## Calculated density and formation energy of crystals that contain oxygen

Calculations with MACE-MPA-0 in MACE gave the density and formation energy of the 10 crystals that contain oxygen shown below.

```
crystal,structure,density (g/cm³),formation energy (eV/atom)
Cd2Bi2O7,Fd-3m,7.837,-1.038
NaLa2TaO6,P2_1/c,6.708,-3.255
Ba2TiRuO6,Amm2,6.435,-2.549
Ba2Zr3SnO9,P4/mmm,5.912,-3.059
BaZr3O6,P4/mmm,5.694,-2.850
BaCaZr2O6,Cmmm,5.166,-3.320
Ti3NbO8,C222,4.093,-3.064
HfSiO4,C2,3.858,-3.147
KNa3Te2O6,P-3,3.775,-1.604
Sc2CdSi2O8,P-3c1,3.365,-2.917
```

Knowing the density of a crystal in this table says little about its formation energy. At the two ends of the range in density stand Cd2Bi2O7, with 7.837 g/cm³, and Sc2CdSi2O8, with 3.365 g/cm³.